### Results for crystals of space group R3m that contain nitrogen: density, volume per atom and formation energy

Calculations with PET-MAD-S 1.6 in UPET give the density, volume per atom and formation energy of 11 crystals of space group R3m that contain nitrogen, collected in the table. The mean atomic mass requires no calculation, as the formula determines it.

```
crystal    density (g/cm³)  mean atomic mass (u)  volume per atom (Å³)  formation energy (eV/atom)
B5As2N3               4.62                  24.6                  8.83                     -0.1512
NaAsNCl               3.81                  36.8                 16.08                     -0.3922
Ga2PN                 4.90                  46.1                 15.61                     -0.3122
Ga5As2P2N             4.93                  57.4                 19.33                     -0.3319
ScAlN2                3.34                  25.0                 12.41                     -1.6445
TiNbCN                6.59                  41.7                 10.51                     -1.2645
Al4As2PN              3.32                  37.8                 18.93                     -0.5859
Sc2Al2BN5             3.33                  22.5                 11.19                     -1.2819
B2SbN                 5.28                  39.3                 12.36                      0.7367
Ga4As2PN              5.14                  59.2                 19.13                     -0.2819
In4As2PN              5.60                  81.8                 24.22                     -0.1519
```

At the extremes of density lie TiNbCN, with 6.59 g/cm³, and Al4As2PN, with 3.32 g/cm³. Crystals with a higher density tend to have a higher mean atomic mass as well. B5As2N3 departs from this trend: its density of 4.62 g/cm³ exceeds the 3.32 g/cm³ of Al4As2PN, yet its mean atomic mass of 24.6 u is lower than the 37.8 u of Al4As2PN. Density is mean atomic mass divided by volume per atom. For Al4As2PN, the volume per atom of 18.93 Å³, against 8.83 Å³ for B5As2N3, more than offsets its heavier atoms, making it the less dense crystal. TiNbCN and Ga4As2PN break the trend as well: the density of TiNbCN is higher (6.59 g/cm³ against 5.14 g/cm³), while its mean atomic mass is lower (41.7 u against 59.2 u). Heavier atoms would raise the density of Ga4As2PN, but they occupy 19.13 Å³ each, compared with 10.51 Å³ in TiNbCN. The larger volume per atom makes Ga4As2PN the less dense of the two. The 3 crystals that contain aluminium have a mean density of 3.33 g/cm³, the others one of 5.11 g/cm³.